## Computed band gaps for crystals that contain selenium

Using PBE in GPAW with local orbitals, we computed the band gaps of 15 crystals that contain selenium. The table summarizes what came out. Before these calculations, all structures had been relaxed with r2SCAN. Note for newcomers: the mean atomic mass column comes from the chemical formula, not from the calculations.

```
crystal         structure  band gap (eV)  mean atomic mass (u)
Mg7Zn2CdSe4S6          P1            2.1                    46
Mg2ZnCd2Se2S3          Cm            1.5                    59
Ca8MgCdSe10          P3m1            1.2                    62
Mg3Zn2Cd5Se4S6         P1            1.3                    64
MgZn8CdSe10          P3m1            1.0                    72
ZnCd4Se2S3           Imm2            0.8                    77
Zn4TeSe3            P-43m            1.1                    78
Sc2GeTe2Se2         I-4m2            0.5                    82
CuSbSe2              Pnma            0.5                    86
MgCdSn8Se10          P3m1            0.0                    94
ZnCd2TeSe2           P3m1            0.6                    96
Cd3Hg3SeS5           P3m1            0.0                    98
Cd3Pb3SeS5           P3m1            0.6                   100
GeBi2Te2Se2         I-4m2            0.0                   129
SnPb3Se4           P4/mmm            0.0                   132
```

In most rows, a larger band gap is paired with a lower mean atomic mass. Treat this as a tendency, not a rule. When Cd3Pb3SeS5 and MgCdSn8Se10 are compared, the tendency is reversed: Cd3Pb3SeS5 has the larger band gap, 0.6 eV against 0.0 eV, yet its mean atomic mass is higher, 100 u against 94 u. Group the rows into the 7 crystals that contain zinc and the rest. The first group has a mean band gap of 1.2 eV, the second a mean of 0.3 eV.